I calculated the change in volume per atom and distance to the site's neighbours of 13 point defects in crystals that contain iodine with PBE+D3(BJ), using VASP 6.6.1, and collected the results in the following table.

```
crystal    crystal structure                      defect  change in volume (%)  mean distance to neighbours (Å)
CdI2                    P3m1                    16.7% Se                -6.099                             2.74
AgIO4                  I-42m   S-doped, cell of 24 atoms                -4.630                             1.50
LaIBr                  P-6m2  Hf-doped, cell of 24 atoms                -3.380                             2.97
Mg2IBr3                 P3m1                       25% S                -2.864                             2.49
NiIBr                    R3m   S-doped, cell of 24 atoms                -2.354                             2.30
CdHgI4                 P-4m2                    12.5% Te                -2.182                             2.78
SnPbI4                  R-3m  Al-doped, cell of 24 atoms                -2.084                             2.97
YIO                   P4/nmm   S-doped, cell of 24 atoms                -1.716                             3.64
BeI2                    Ibam  Li-doped, cell of 30 atoms                -1.556                             2.65
Ru2I3Br3                Amm2  Cl-doped, cell of 32 atoms                -0.797                             2.37
GaCuI4                  C2/m                    16.7% Si                 0.171                             2.87
Sb4S4I3Br                 Pm  Cl-doped, cell of 24 atoms                 0.561                             2.85
TiPI                    P3m1  Se-doped, cell of 27 atoms                 1.035                             2.55
```

Se-doped TiPI had the largest change in volume per atom of all the crystals, 1.035 %, whereas the change in volume per atom of CdI2 with 16.7% Se was the smallest, -6.099 %. Across the table, the distance to the site's neighbours did not follow the change in volume per atom in any clear way.